We calculated the band gaps of 12 crystals of space group Amm2 that contain arsenic with PBE. The calculations were run in FLEUR, and the results are collected in the table below. Before these calculations, the structures had been relaxed with another method, PBEsol. The mean atomic mass needs no calculation of this kind, since it is fixed by the formula of each crystal.

| crystal | band gap (eV) | mean atomic mass (u) |
|---|---|---|
| Ga2In2Sb3As | 0.000 | 101 |
| In4SbAs3 | 0.000 | 101 |
| AlGaIn2Sb3As | 0.000 | 96 |
| Al2In2SbAs3 | 0.249 | 79 |
| AlInAs2 | 0.000 | 73 |
| Ga2In2AsP3 | 0.646 | 67 |
| GaIn3AsN3 | 0.000 | 66 |
| Al4SbAs3 | 0.771 | 57 |
| Ga4AsP3 | 1.338 | 56 |
| Al4As3P | 1.307 | 45 |
| Al2Ga2AsP3 | 1.363 | 45 |
| Al4AsP3 | 1.323 | 34 |

For the 7 crystals that contain indium, the mean band gap comes to 0.128 eV. The remaining crystals give a mean of 1.220 eV. Broadly, the mean atomic mass moves against the band gap: a larger band gap mostly goes with a lower mean atomic mass. Compare Al2In2SbAs3 with GaIn3AsN3: the band gap of Al2In2SbAs3 is larger (0.249 eV against 0.000 eV), while its mean atomic mass is higher (79 u against 66 u). This runs against the tendency.